**Young's modulus and transverse speed of sound computed for a set of crystals of space group C222**

Below are the calculated Young's modulus and transverse speed of sound of 20 crystals of space group C222. The calculations used SevenNet-0 as implemented in SevenNet 0.13.0.

| crystal | Young's modulus (GPa) | transverse speed of sound (km/s) |
|---|---|---|
| Ta2WSi6 | 174 | 2.650 |
| HfTa2Si6 | 163 | 2.662 |
| ZrHfGe2O8 | 139 | 2.952 |
| Zr2HfSiO8 | 135 | 2.994 |
| W2MoSi6 | 116 | 2.193 |
| TaNbV2O8 | 113 | 2.760 |
| WMo2Si6 | 109 | 2.288 |
| Ta2NbVO8 | 82 | 2.111 |
| Ga6P5N | 79 | 2.674 |
| ZrHfNb2O8 | 77 | 2.174 |
| In6AsP5 | 71 | 2.411 |
| Zr2HfNbO8 | 69 | 2.077 |
| In6P5N | 61 | 2.169 |
| In6SbAsP4 | 53 | 2.016 |
| Zr2GeO6 | 44 | 2.376 |
| ZnCd3HgTe4Se | 29 | 1.350 |
| AlIn3Tl2Sb6 | 29 | 1.351 |
| CoAuSn8 | 27 | 1.072 |
| AlIn3Au2Sb6 | 23 | 1.141 |
| AuPdSn8 | 22 | 0.982 |

As a rule, though not without exceptions, the transverse speed of sound is higher for crystals whose Young's modulus is higher. The comparison of Ta2NbVO8 with Zr2GeO6 runs against the tendency: the Young's modulus of Ta2NbVO8 is higher (82 GPa against 44 GPa), whereas its transverse speed of sound is lower (2.111 km/s against 2.376 km/s). The mean Young's modulus is 139 GPa for the 5 crystals that contain silicon and 61 GPa for all other entries. Of all the entries, Ta2WSi6 reaches the highest Young's modulus and AuPdSn8 the lowest, with 174 GPa and 22 GPa respectively.